### Crystals that contain nitrogen, mean nearest-neighbour distance and density of states near the Fermi level

The data set covers 11 crystals that contain nitrogen. For each of them the table gives the mean nearest-neighbour distance and density of states near the Fermi level, calculated with TM in VASP.

| crystal | structure | mean nearest-neighbour distance (Å) | DOS within 0.2 eV of the Fermi level (states/eV per atom) |
|---|---|---|---|
| Zr4CN | Cmmm | 2.2809 | 0.62 |
| HfNbN2 | Pmm2 | 2.2452 | 0.55 |
| ZrTaN2 | Pmma | 2.2378 | 0.41 |
| HfTa2NbN4 | Pmm2 | 2.2228 | 0.42 |
| TaW2N3 | R32 | 2.2027 | 0.47 |
| ZrHfTiN3 | Imm2 | 2.2005 | 0.39 |
| NbMoN2 | P-6m2 | 2.1966 | 0.46 |
| W2Mo3N5 | P-6m2 | 2.1692 | 0.60 |
| ZrMo3CN3 | Amm2 | 2.1365 | 0.51 |
| Ti4CN | Cmmm | 2.0867 | 0.55 |
| Al3AsN2 | I-4m2 | 2.0145 | 0.07 |

In this table Zr4CN reaches the largest mean nearest-neighbour distance, 2.2809 Å, while Al3AsN2 has the smallest mean nearest-neighbour distance, 2.0145 Å. The mean nearest-neighbour distance and the density of states near the Fermi level do not follow each other in any clear way here.